Table: band gap, surface energy, mean nearest-neighbour distance and electron affinity of films that contain indium

The table lists band gap, surface energy, mean nearest-neighbour distance and electron affinity for 14 films that contain indium, calculated with PBEsol in Quantum ESPRESSO.

| crystal | crystal structure | film | band gap (eV) | surface energy (J/m²) | mean nearest-neighbour distance (Å) | electron affinity (eV) |
|---|---|---|---|---|---|---|
| In2CuAuO4(010) | C2/m | 5.0 Å | 0.25 | 1.0 | 1.96 | 4.39 |
| InN(11-20) | wurtzite | 10.6 Å | 0.34 | 1.5 | 2.11 | 5.03 |
| GaIn3N4(010) | Cm | 5.2 Å | 0.48 | 1.5 | 2.00 | 4.82 |
| GaInAsN(11-20) | P3m1 | 7.5 Å | 0.57 | 0.5 | 2.07 | 4.52 |
| GaIn2N3(11-20) | P3m1 | 6.8 Å | 0.75 | 1.4 | 1.99 | 4.62 |
| YScInN3(100) | C2/m | 9.8 Å | 0.83 | 2.3 | 2.15 | 2.51 |
| In2O3(110) | C2/m | 12.7 Å | 0.96 | 1.3 | 2.05 | 5.07 |
| AlGa3In2N6(10-10) | P31m | 14.8 Å | 1.24 | 1.6 | 1.94 | 4.25 |
| InP(110) | zinc blende | 8.3 Å | 1.26 | 0.7 | 2.52 | 3.97 |
| Al3Ga2InN6(010) | Cm | 4.8 Å | 1.47 | 2.2 | 1.85 | 4.24 |
| Ga3InP4(010) | Cm | 3.9 Å | 1.77 | 0.6 | 2.31 | 3.77 |
| AlGaIn2P4(010) | Cm | 4.0 Å | 1.93 | 0.6 | 2.35 | 3.81 |
| ScInO3(11-20) | P3m1 | 6.7 Å | 2.01 | 1.4 | 2.04 | 3.24 |
| Cs2InAgF6(110) | Fm-3m | 6.4 Å | 2.52 | 0.3 | 2.27 | 3.79 |

The band gap spans 0.25 eV (In2CuAuO4(010)) to 2.52 eV (Cs2InAgF6(110)). Where the band gap is larger, the electron affinity is smaller in most cases. Not every pair follows this. For In2O3(110) the band gap is 0.96 eV, for In2CuAuO4(010) it is 0.25 eV, yet the electron affinity of In2O3(110), at 5.07 eV, is larger than the 4.39 eV of In2CuAuO4(010).